For 15 crystals of space group I4/mmm, the density and volume per atom were calculated with SCAN in VASP, and the results are collected in the following table. The column of mean atomic masses is derived from the formulae and does not depend on the calculations.

```
crystal	density (g/cm³)	volume per atom (Å³)	mean atomic mass (u)
CuPt2	18.38	13.7	151
EuNi2As2	8.49	16.4	84
As2SeO2	6.11	14.2	52
Sb2SeO2	7.01	16.8	71
Pt2W	21.23	15.0	191
YPd2Si2	7.11	16.7	72
PdIr2	19.40	14.0	164
Co2Ir	14.70	11.7	103
TaW2	18.90	16.1	183
Bi2SeO2	9.46	18.6	106
LuIr2Si2	13.14	15.6	123
BaAl4	3.48	23.4	49
YIr2Si2	10.98	16.0	106
Sr2ZnN2	4.71	19.0	54
CaAu2Si2	8.86	18.4	98
```

The values of the volume per atom extend from 11.7 Å³, obtained for Co2Ir, up to 23.4 Å³, obtained for BaAl4. The volume per atom tends to be smaller where the density is higher. Comparison of Bi2SeO2 with As2SeO2 shows a departure from this pattern. The density of Bi2SeO2 is higher (9.46 g/cm³ compared with 6.11 g/cm³), whereas its volume per atom is larger (18.6 Å³ compared with 14.2 Å³). That Bi2SeO2 is denser than As2SeO2, although its atoms occupy more volume, is due to the greater mass of its atoms. On average they weigh 106 u, as against 52 u in As2SeO2. In the series As2SeO2 14.2 Å³, Sb2SeO2 16.8 Å³, Bi2SeO2 18.6 Å³, in which a single element is replaced by the next one down its group, the volume per atom rises at each step.